We consider here 12 crystals that contain silicon, whose elastic constant C44, Young's modulus and maximum zone-centre phonon frequency without LO shift were computed with PET-OMAD-S in UPET and are listed in the table that follows. The mean atomic mass requires no calculation, being determined by the composition.

```
crystal	structure	C44 (GPa)	Young's modulus (GPa)	mean atomic mass (u)	max. phonon at Γ, no LO shift (cm⁻¹)
ZnSiSb2	R3m	20.7	51	84.2	358.9
ZnSiSb2	I-42d	39.8	76	84.2	336.2
Si2Ge2Sn	R3m	27.9	78	64.0	453.3
CaSi2	I4_1/amd	39.4	99	32.1	478.4
SiGe9	R3m	36.7	102	68.2	379.4
LiBe2SiGe	P4/nmm	37.4	109	25.1	665.1
LuPd2Si2	I4/mmm	54.8	115	88.8	474.7
Si3Ge	P3m1	40.2	120	39.2	484.1
NbAgSi2	P4/nmm	72.8	175	64.2	336.5
Ta3SiC4	P-43m	83.7	190	77.4	730.5
Ta2WSi3C6	P3m1	50.1	217	58.5	810.7
Si7SnC8	F-43m	188.0	353	25.7	816.6
```

A higher maximum zone-centre phonon frequency without LO shift tends to accompany a higher Young's modulus in this table. Compare CaSi2 with NbAgSi2. With 478.4 cm⁻¹ against 336.5 cm⁻¹, CaSi2 has a higher maximum zone-centre phonon frequency without LO shift, yet its Young's modulus of 99 GPa is lower than the 175 GPa of NbAgSi2. Those crystals that contain carbon, 3 in number, average 785.9 cm⁻¹ in maximum zone-centre phonon frequency without LO shift, whereas the rest average 440.7 cm⁻¹.